For 16 point defects in crystals that contain niobium I have computed the substitution energy, distance to the site's neighbours and density of states near the Fermi level with r2SCAN+D3(BJ), using VASP. The results are collected in the table below.

<table>
<tr><th>crystal</th><th>crystal structure</th><th>defect</th><th>substitution energy (eV)</th><th>mean distance to neighbours (Å)</th><th>DOS within 0.4 eV of the Fermi level (states/eV per atom)</th></tr>
<tr><td>NbWS4</td><td>P-6m2</td><td>Fe-doped, cell of 24 atoms</td><td>2.22</td><td>2.321</td><td>0.18</td></tr>
<tr><td>NbSn2S6</td><td>P-3m1</td><td>P-doped, cell of 36 atoms</td><td>1.53</td><td>2.469</td><td>0.21</td></tr>
<tr><td>NbW2MoSe8</td><td>Pmm2</td><td>S-doped, cell of 24 atoms</td><td>-0.47</td><td>2.416</td><td>0.26</td></tr>
<tr><td>NbWMo2Se8</td><td>Pmm2</td><td>As-doped, cell of 24 atoms</td><td>1.70</td><td>2.552</td><td>0.28</td></tr>
<tr><td>NbW3Se6S2</td><td>P3m1</td><td>P-doped, cell of 36 atoms</td><td>1.36</td><td>2.402</td><td>0.30</td></tr>
<tr><td>NbMoSe2S2</td><td>P-6m2</td><td>Cl-doped, cell of 24 atoms</td><td>-0.82</td><td>2.574</td><td>0.30</td></tr>
<tr><td>NbReW2S8</td><td>Pmm2</td><td>Mo-doped, cell of 24 atoms</td><td>-0.25</td><td>2.412</td><td>0.32</td></tr>
<tr><td>TaNbW2Se8</td><td>Pmm2</td><td>As-doped, cell of 24 atoms</td><td>1.78</td><td>2.554</td><td>0.34</td></tr>
<tr><td>NbMoSe3S</td><td>P3m1</td><td>As-doped, cell of 36 atoms</td><td>2.22</td><td>2.549</td><td>0.37</td></tr>
<tr><td>NbWSe2S2</td><td>P-6m2</td><td>Sb-doped, cell of 24 atoms</td><td>2.67</td><td>2.886</td><td>0.38</td></tr>
<tr><td>HfNbS4</td><td>P-3m1</td><td>Sc-doped, cell of 24 atoms</td><td>0.44</td><td>2.526</td><td>0.38</td></tr>
<tr><td>NbWSeS3</td><td>Cm</td><td>Te-doped, cell of 24 atoms</td><td>0.92</td><td>2.746</td><td>0.40</td></tr>
<tr><td>NbMo3S8</td><td>Pmm2</td><td>In-doped, cell of 24 atoms</td><td>5.04</td><td>2.560</td><td>0.44</td></tr>
<tr><td>NbTe2</td><td>C2/m</td><td>In-doped, cell of 27 atoms</td><td>2.38</td><td>2.942</td><td>0.45</td></tr>
<tr><td>NbMoSe4</td><td>P-6m2</td><td>In-doped, cell of 24 atoms</td><td>3.80</td><td>2.698</td><td>0.65</td></tr>
<tr><td>NbSe2</td><td>P-6m2</td><td>Cl-doped, cell of 36 atoms</td><td>-0.99</td><td>2.563</td><td>0.71</td></tr>
</table>

By and large, distance to the site's neighbours and density of states near the Fermi level move in the same direction in this table. I note an exception in Cl-doped NbMoSe2S2 and Sc-doped HfNbS4. Although Cl-doped NbMoSe2S2 has a larger distance to the site's neighbours (2.574 Å) than Sc-doped HfNbS4 (2.526 Å), its density of states near the Fermi level of 0.30 states/eV per atom is lower than the 0.38 states/eV per atom found for Sc-doped HfNbS4. A further exception concerns Sb-doped NbWSe2S2 and Cl-doped NbSe2: Sb-doped NbWSe2S2 has the larger distance to the site's neighbours (2.886 Å against 2.563 Å), yet its density of states near the Fermi level of 0.38 states/eV per atom is lower than the 0.71 states/eV per atom of Cl-doped NbSe2. The distance to the site's neighbours hardly distinguishes As-doped NbWMo2Se8 from Cl-doped NbSe2, being 2.552 Å and 2.563 Å respectively. Their density of states near the Fermi level does: 0.28 states/eV per atom for As-doped NbWMo2Se8, 0.71 states/eV per atom for Cl-doped NbSe2.

All defect energies refer to neutral defects, with atoms exchanged with the pure elements.